Lattice parameter a and Poisson's ratio of crystals of space group Imm2 that contain phosphorus: calculated values

Calculated values of the lattice parameter a and Poisson's ratio are reported here for 8 crystals of space group Imm2 that contain phosphorus. All calculations were carried out in tblite at the GFN1-xTB level.

```
crystal    a (Å)  Poisson's ratio
Al5As4P     3.94           0.3069
Ga2In3P5    4.10           0.3045
Al5SbP4     3.96           0.2937
In5As3P2    4.26           0.3590
B7As2P3N2   3.12           0.2062
B5SbAs2P2   3.34           0.1923
Al5As3P2    3.93           0.2950
Al5As2P3    3.93           0.2864
```

For In5As3P2 a Poisson's ratio of 0.3590 was obtained, the highest in the set, and for B5SbAs2P2 one of 0.1923, the lowest. A tendency is seen for the lattice parameter a to rise with the Poisson's ratio: a higher Poisson's ratio mostly goes with a larger lattice parameter a. This tendency is not followed by Al5As4P and Ga2In3P5. Although Al5As4P has the higher Poisson's ratio (0.3069, compared with 0.3045 for Ga2In3P5), its lattice parameter a of 3.94 Å is smaller than the 4.10 Å of Ga2In3P5.